**Table of elastic constant C33 and Debye temperature, crystals of space group P4/mmm**

For 10 crystals of space group P4/mmm I calculated elastic constant C33 and Debye temperature with MACE-MPA-0. The runs were done in MACE, and the results are in the table.

| crystal | C33 (GPa) | elastic Debye temperature (K) |
|---|---|---|
| LuYAl2O6 | 368 | 680.98 |
| NaNb2FeO6 | 363 | 579.77 |
| FeCoNi2 | 303 | 500.90 |
| Ba2ZrNbO6 | 279 | 470.36 |
| CoNi6Pt | 310 | 446.61 |
| Ti4NiRu5 | 337 | 444.23 |
| AlCuPt6 | 286 | 281.60 |
| TiAlAg2 | 117 | 272.21 |
| BaSrBi5Sb | 54 | 125.07 |
| Cs2YAuI6 | 13 | 110.93 |

Sorting by elastic constant C33 roughly sorts by Debye temperature as well, with a higher elastic constant C33 usually meaning a higher Debye temperature. Ti4NiRu5 goes against this: its elastic constant C33 is higher than that of FeCoNi2 (337 GPa against 303 GPa), yet its Debye temperature is lower (444.23 K against 500.90 K). For the 3 entries that contain oxygen, the average Debye temperature comes to 577.04 K, and for the remainder to 311.65 K.